For 7 films that contain mercury we calculated the surface energy, electron affinity and minimum direct gap with PBE, using GPAW. The results are collected in the table below.

```
crystal,crystal structure,film,surface energy (J/m²),electron affinity (eV),minimum direct gap (eV)
Na2HgO2(110),I4/mmm,7.4 Å,0.21,2.90,1.9
Zn2CdHgS4(11-20),P3m1,10.0 Å,0.24,4.38,1.5
CdHgTeSe(11-20),P3m1,6.8 Å,0.15,4.10,1.4
Zn3CdHg2Se6(010),Cm,6.3 Å,0.21,4.36,1.3
Cd2HgTe3(100),I-4m2,9.4 Å,0.17,4.15,1.1
MgZn2HgO4(11-20),P3m1,6.7 Å,0.65,4.68,1.0
HgSe(10-10),P3_221,4.9 Å,0.36,4.39,0.9
```

The minimum direct gap broadly decreases as the electron affinity increases across the table. Zn2CdHgS4(11-20) and Cd2HgTe3(100) depart from this pattern: with 4.38 eV against 4.15 eV, Zn2CdHgS4(11-20) has the larger electron affinity, yet its minimum direct gap of 1.5 eV is larger than the 1.1 eV found for Cd2HgTe3(100). With electron affinities of 4.36 eV and 4.39 eV, Zn3CdHg2Se6(010) and HgSe(10-10) are nearly matched, but the minimum direct gap of Zn3CdHg2Se6(010) is 1.3 eV and that of HgSe(10-10) is 0.9 eV.